Crystals of space group I-4: band gap and volume per atom

I calculated the band gap and volume per atom of 13 crystals of space group I-4 with PBEsol, using Quantum ESPRESSO 7.5, and the values are collected in the table below.

| crystal | band gap (eV) | volume per atom (Å³) |
|---|---|---|
| MgHgPb2As4 | 0.00 | 29.368 |
| CuAgHgSnTe4 | 0.00 | 31.251 |
| LiLaW2Se8 | 0.38 | 26.331 |
| Be2SiGeAs4 | 0.49 | 19.223 |
| AlInCu2Te4 | 0.54 | 28.245 |
| Mg2SiSnAs4 | 1.03 | 25.386 |
| Ga2CdTe4 | 1.03 | 31.181 |
| LiAuRe2O8 | 1.14 | 13.056 |
| ZnAgPO4 | 1.52 | 13.427 |
| SiPbO4 | 1.84 | 18.019 |
| CaZrHfPbO6 | 3.33 | 13.312 |
| Ca2WMoO8 | 3.59 | 12.754 |
| LiZnPO4 | 4.22 | 11.835 |

Where the volume per atom is larger, the band gap is mostly smaller. Ga2CdTe4 and LiLaW2Se8 don't fit the trend. Although Ga2CdTe4 has the larger volume per atom (31.181 Å³ versus 26.331 Å³), its band gap is larger: 1.03 eV against 0.38 eV. LiAuRe2O8 and CaZrHfPbO6 have nearly the same volume per atom (13.056 Å³ and 13.312 Å³), but their band gaps differ clearly: 1.14 eV and 3.33 eV.